## The density, formation energy and volume per atom of crystals that contain rubidium

In this example, MACE 0.3.16 and MACE-MPA-0 were used to calculate the density, formation energy and volume per atom for 7 crystals that contain rubidium, and the results are collected in the table below. Only the mean atomic mass is not calculated here. It is simply derived from the formula of each crystal.

```
crystal,structure,mean atomic mass (u),density (g/cm³),formation energy (eV/atom),volume per atom (Å³)
RbNaO,P4/nmm,41.5,2.995,-0.88,22.999
CsRbAgSbCl6,F-43m,66.1,3.435,-1.40,31.937
Rb2TeI6,Fm-3m,117.8,4.126,-0.94,47.403
Rb5AuSb2,R-3m,108.5,4.344,-0.44,41.468
Rb2CdSe2O6,R-3m,48.8,4.467,-1.42,18.157
RbNbO3,Amm2,45.3,5.151,-2.53,14.596
RbLaZr2O6,Amm2,50.3,5.596,-3.29,14.921
```

One trend stands out: when the volume per atom is larger, the formation energy is in most cases higher too. Looking closely, CsRbAgSbCl6 and RbNaO do not fit the pattern. The volume per atom is 31.937 Å³ for CsRbAgSbCl6 and 22.999 Å³ for RbNaO, while the formation energy is -1.40 eV/atom for CsRbAgSbCl6 and -0.88 eV/atom for RbNaO, so the formation energy of CsRbAgSbCl6 is lower. Among these crystals, Rb2TeI6 has the largest volume per atom (47.403 Å³). The smallest value, 14.596 Å³, is found for RbNbO3. On average, the volume per atom is 17.668 Å³ for the 4 crystals that contain oxygen and 40.269 Å³ for the remaining ones.